**Crystals of three elements: mean nearest-neighbour distance and density**

The mean nearest-neighbour distance and density below were calculated for 9 crystals of three elements with r2SCAN, using VASP. Mean atomic masses are fixed by the formulas and need no calculation.

| crystal | structure | mean nearest-neighbour distance (Å) | mean atomic mass (u) | density (g/cm³) |
|---|---|---|---|---|
| La3Pd3As4 | I-43d | 2.76 | 104 | 7.681 |
| HgSnSe2 | P4/mmm | 2.93 | 119 | 7.854 |
| Sr4Bi2O | I4/mmm | 2.89 | 112 | 5.866 |
| InAg6Si | P4/mmm | 2.87 | 99 | 9.361 |
| SrCu2Ge2 | I4/mmm | 2.63 | 72 | 6.485 |
| Al2Ga3Sb5 | Imm2 | 2.66 | 87 | 4.965 |
| Y3ScB8 | P6/mmm | 2.13 | 33 | 4.725 |
| Al2RhRu | P2/m | 2.56 | 64 | 8.114 |
| Cu2AuSn | Heusler | 2.73 | 111 | 11.687 |

By and large, the crystals with the larger mean nearest-neighbour distance are also those with the higher mean atomic mass. Compare InAg6Si with Cu2AuSn. With 2.87 Å, InAg6Si has the larger mean nearest-neighbour distance (against 2.73 Å), yet its mean atomic mass of 99 u is lower than the 111 u of Cu2AuSn. Of all entries, HgSnSe2 has the largest mean nearest-neighbour distance (2.93 Å) and Y3ScB8 the smallest (2.13 Å).